**Computed estimated Vickers hardness, elastic constant C33 and Debye temperature for crystals that contain aluminium**

Each of the 8 crystals that contain aluminium below is given with its estimated Vickers hardness, elastic constant C33 and Debye temperature. These were calculated with LDA in SIESTA.

```
crystal   structure  estimated Vickers hardness (GPa)  C33 (GPa)  elastic Debye temperature (K)
GaAlSb2       P-4m2                               4.8         85                         274.76
AlInAs2       P-4m2                               5.2         95                         302.00
AlIn2P3       I-4m2                               5.7        105                         350.25
AlGa2As3      I-4m2                               6.5        113                         351.19
Al3As2P       I-4m2                               6.6        117                         428.18
AlIn2N3       I-4m2                               9.9        200                         458.54
Al2PN          P3m1                               8.7        254                         616.16
AlN        wurtzite                              18.6        378                         926.69
```

Every crystal holds the same rank in Debye temperature as in elastic constant C33.